Computed volume per atom, formation energy and density for crystals that contain zirconium

The table lists the volume per atom, formation energy and density of 14 crystals that contain zirconium, calculated with SevenNet-l3i5+D3(BJ) in SevenNet. The mean atomic mass is fixed by the formula of each crystal.

```
crystal             volume per atom (Å³)  formation energy (eV/atom)  mean atomic mass (u)  density (g/cm³)
Zr2HfTiO8 (P-1)                    12.31                      −3.308                  44.7            6.036
Zr2SiGeO8 (Pm)                     10.87                      −2.665                  34.3            5.232
Zr2AlAgO6 (Pmm2)                   13.48                      −2.507                  41.3            5.090
ZrSiO4 (F-43m)                     23.92                      −2.923                  30.6            2.121
ZrHf3S8 (R-3m)                     22.16                      −1.680                  73.6            5.516
ZrTiGe2O8 (P-42m)                  10.43                      −2.277                  34.4            5.468
ZrHfN2Cl2 (R3m)                    17.09                      −1.964                  61.4            5.969
ZrHfO4 (P2_1/m)                    11.27                      −3.477                  55.6            8.197
ZrSi2O6 (C2)                       15.43                      −2.903                  27.0            2.910
Sr2ZrHfO6 (P4/mmm)                 14.26                      −3.363                  54.1            6.298
Sr2ZrHfO6 (I4/m)                   13.90                      −3.404                  54.1            6.463
Ca2ZrHfO6 (P4/mmm)                 13.91                      −3.228                  44.6            5.324
ZrTiO4 (Cmmm)                      11.83                      −3.156                  33.8            4.752
ZrSiGe2O8 (Imm2)                   10.02                      −2.258                  32.7            5.421
```

The table shows no clear relation between the mean atomic mass and the volume per atom. The volume per atom ranges from 10.02 Å³ for ZrSiGe2O8 to 23.92 Å³ for ZrSiO4.